Below are 14 crystals that contain cadmium. Their density, band gap and volume per atom were calculated with PBE+U. The program was VASP. The mean atomic mass comes from the formula alone. No calculation was needed for it.

\begin{tabular}{lrrrrr}
\hline
crystal & structure & density (g/cm³) & band gap (eV) & mean atomic mass (u) & volume per atom (Å³) \\
\hline
MgZnCdSnO4 & Pmmm & 6.249 & 0.00 & 48 & 12.78 \\
ZnCdO2 & P-4m2 & 6.151 & 0.22 & 52 & 14.16 \\
ZnCdO2 & P3m1 & 6.109 & 0.20 & 52 & 14.26 \\
Zn3CdO4 & P3m1 & 5.984 & 0.43 & 47 & 12.92 \\
Mg2ZnCdO4 & P4/mmm & 5.516 & 0.28 & 36 & 10.93 \\
CdF2 & rutile & 5.160 & 2.88 & 50 & 16.14 \\
CdAl2O4 & spinel & 5.033 & 2.68 & 33 & 10.86 \\
MnCdTe2 & Cm & 5.012 & 1.18 & 106 & 35.00 \\
Al4CdCuO8 & F-43m & 4.736 & 0.00 & 29 & 10.32 \\
CdS & zinc blende & 4.596 & 1.04 & 72 & 26.10 \\
CdGeP2 & I-42d & 4.415 & 0.60 & 62 & 23.22 \\
MgCdF4 & Cmmm & 4.309 & 4.08 & 35 & 13.66 \\
MnCdS2 & Cm & 3.904 & 1.61 & 58 & 24.62 \\
CaCdF4 & Cmmm & 3.884 & 4.44 & 38 & 16.28 \\
\hline
\end{tabular}

The band gap and the density tend to move in opposite directions. There may be exceptions. The tendency does not hold for CdF2 and CdGeP2. The band gap of CdF2 is 2.88 eV, that of CdGeP2 is 0.60 eV. The density of CdF2 is 5.160 g/cm³, that of CdGeP2 is 4.415 g/cm³, so it is higher for CdF2. 3 crystals in the table contain fluorine. Their mean band gap is 3.80 eV. The mean for the others is 0.75 eV.